We calculated the formation energy, volume per atom and density of 8 crystals of space group I4_1/amd with PBE, using VASP, and collect the results in the table below. The column for the mean atomic mass contains values derived from the chemical formulae, not from the calculations.

```
crystal  formation energy (eV/atom)  volume per atom (Å³)  mean atomic mass (u)  density (g/cm³)
CeSiO4                        -3.11                13.016                 38.70            4.937
GeO2                          -1.56                10.865                 34.88            5.330
MgFe2O4                       -1.62                10.980                 28.57            4.321
ScSn2                         -0.47                23.884                 94.13            6.544
SiO2                          -2.57                 8.837                 20.03            3.763
Ti2N                          -1.32                12.727                 36.58            4.773
MgZnCl4                       -1.10                21.137                 38.58            3.031
NbSiN2                        -0.25                 9.966                 37.25            6.207
```

In general, the volume per atom increases with the mean atomic mass, so that a higher mean atomic mass mostly goes along with a larger volume per atom. For NbSiN2 and MgFe2O4 the trend is reversed: NbSiN2 has the higher mean atomic mass of the two (37.25 u against 28.57 u), while its volume per atom is smaller (9.966 Å³ against 10.980 Å³). The volume per atom ranges from 8.837 Å³ for SiO2 to 23.884 Å³ for ScSn2.